Using PBEsol in the unnamed plane-wave code, change in volume per atom and distance to the site's neighbours were calculated for 18 antimony-doped crystals that contain oxygen, and the table gives the results.

```
crystal     crystal structure                      defect  change in volume (%)  mean distance to neighbours (Å)
YScSi2O7                   C2  Sb-doped, cell of 33 atoms                 2.877                            1.958
Ba3SiO5                I4/mcm  Sb-doped, cell of 36 atoms                 4.018                            1.961
Ti2SnO6                    C2  Sb-doped, cell of 36 atoms                -0.702                            1.967
Si2GeSnO8                  C2  Sb-doped, cell of 48 atoms                 2.150                            1.979
VO2                  P4_2/mnm  Sb-doped, cell of 24 atoms                 3.446                            1.989
CoPtO2                   R-3m  Sb-doped, cell of 28 atoms                 5.246                            2.031
PbO2                     Pa-3  Sb-doped, cell of 24 atoms                -1.043                            2.035
Ta2VO6               P4_2/mnm  Sb-doped, cell of 36 atoms                 1.294                            2.204
ZrO2                   Pca2_1  Sb-doped, cell of 48 atoms                 0.659                            2.205
BaNb4O6                P4/mmm  Sb-doped, cell of 33 atoms                 2.581                            2.222
ZrSiO4               I4_1/amd  Sb-doped, cell of 48 atoms                 0.666                            2.243
LiNbO3                    R3c  Sb-doped, cell of 40 atoms                 4.581                            2.255
NiO                      R-3m  Sb-doped, cell of 28 atoms                 5.052                            2.264
MgSnO3                    R-3  Sb-doped, cell of 40 atoms                 3.598                            2.272
MgCdSiSnO6                 R3  Sb-doped, cell of 40 atoms                 5.202                            2.298
La3SO3                    R-3  Sb-doped, cell of 28 atoms                 3.435                            3.138
Ca3SnO                  Pm-3m  Sb-doped, cell of 40 atoms                -0.051                            3.399
Sr3SiO                   Imma  Sb-doped, cell of 40 atoms                 0.364                            3.605
```

Of the crystals in the table, Sb-doped CoPtO2 has the largest change in volume per atom, 5.246 %, and Sb-doped PbO2 the smallest change in volume per atom, -1.043 %. The distance to the site's neighbours does not follow the change in volume per atom in any clear way across these crystals. For Sb-doped VO2 and Sb-doped La3SO3, similar values of change in volume per atom, 3.446 % and 3.435 %, come with distinct values of distance to the site's neighbours, 1.989 Å and 3.138 Å.